The table holds calculated maximum zone-centre phonon frequency without LO shift, volume per atom and minimum optical phonon frequency of 12 crystals of space group P-62m. Method: PET-MAD-S 1.6. Program: UPET. Unlike the other values, the mean atomic mass is fixed by the formula.

| crystal | max. phonon at Γ, no LO shift (cm⁻¹) | volume per atom (Å³) | min. optical phonon at Γ (cm⁻¹) | mean atomic mass (u) |
|---|---|---|---|---|
| Ta5NbN6 | 737 | 11.4 | 152.78 | 90 |
| ScRuB | 507 | 13.0 | 112.89 | 52 |
| CaAgAs | 238 | 21.3 | 73.39 | 74 |
| K5AgTe3 | 146 | 43.8 | 34.08 | 76 |
| ScTa5 | 231 | 19.1 | 33.42 | 158 |
| K4GeCS6 | 903 | 28.1 | 31.35 | 36 |
| Rb5CuSe3 | 182 | 40.1 | 17.72 | 81 |
| Na5LiSe6 | 259 | 25.0 | -43.22 | 50 |
| K5AgS3 | 257 | 32.7 | -44.92 | 44 |
| SrBPF10 | 1111 | 13.1 | -49.23 | 25 |
| PbBPF10 | 1085 | 13.6 | -63.51 | 34 |
| YRuB | 456 | 15.2 | -65.21 | 67 |

- SrBPF10 has the highest maximum zone-centre phonon frequency without LO shift in the table, 1111 cm⁻¹. The lowest maximum zone-centre phonon frequency without LO shift belongs to K5AgTe3, with 146 cm⁻¹.
- Sorted by maximum zone-centre phonon frequency without LO shift, the crystals show a mostly falling mean atomic mass. A crystal with a higher maximum zone-centre phonon frequency without LO shift usually has a lower mean atomic mass.
- Compare Ta5NbN6 and K5AgS3. For Ta5NbN6, the maximum zone-centre phonon frequency without LO shift is 737 cm⁻¹, for K5AgS3 it is 257 cm⁻¹. So the maximum zone-centre phonon frequency without LO shift of Ta5NbN6 is higher. But the mean atomic mass of Ta5NbN6, 90 u, is higher than that of K5AgS3, 44 u.

Note on the table: a negative phonon frequency denotes an imaginary frequency. Such a mode indicates that this form of the structure is not stable.